We calculated the ionisation energy, electron affinity and band gap of 8 films with (110) faces with RPBE, using VASP, and collect the results in the table below. All calculations were performed on structures that had previously been relaxed with PBEsol.

```
crystal      crystal structure    film  ionisation energy (eV)  electron affinity (eV)  band gap (eV)
SnO2(110)               rutile   6.8 Å                     7.6                   6.302          1.278
TiSnS4(110)               Imma   5.0 Å                     5.9                   5.100          0.813
AlAs(110)          zinc blende   6.0 Å                     5.3                   4.981          0.288
InAs(110)          zinc blende   6.4 Å                     4.8                   4.339          0.443
GaAs(110)          zinc blende  10.1 Å                     4.8                   4.021          0.806
BN(110)            zinc blende   5.1 Å                     6.3                   3.747          2.597
PbCl2(110)            fluorite   9.8 Å                     6.6                   2.973          3.636
ZrO2(110)             I4_1/amd   7.1 Å                     5.7                   2.414          3.312
```

In general, the ionisation energy increases with the band gap, so that a larger band gap mostly goes along with a higher ionisation energy. This trend is not without exceptions. ZrO2(110) has a larger band gap than SnO2(110) (3.312 eV against 1.278 eV), yet its ionisation energy is lower (5.7 eV against 7.6 eV).

Values of the band gap span the interval between 0.288 eV, found for AlAs(110), and 3.636 eV, found for PbCl2(110). The 3 crystals that contain arsenic have a mean band gap of 0.512 eV, compared with 2.327 eV for the remaining crystals.